### Crystals that contain tellurium and their calculated volume per atom and c/a ratio

The table below lists the volume per atom and c/a ratio of 6 crystals that contain tellurium, all calculated with PBE in the unnamed code.

```
crystal	structure	volume per atom (Å³)	c/a
WTe2	P4_2/mnm	27.1	0.55
MgTe	wurtzite	34.5	1.63
SnTeO3	R3c	17.5	2.18
Ge2Sb2Te5	P-3m1	31.3	4.11
GeTe	R3m	28.2	2.58
AgInTe2	chalcopyrite	35.1	1.98
```

The largest c/a ratio in the table belongs to Ge2Sb2Te5 (4.11), the smallest to WTe2 (0.55). No clear trend links the volume per atom to the c/a ratio among the entries listed.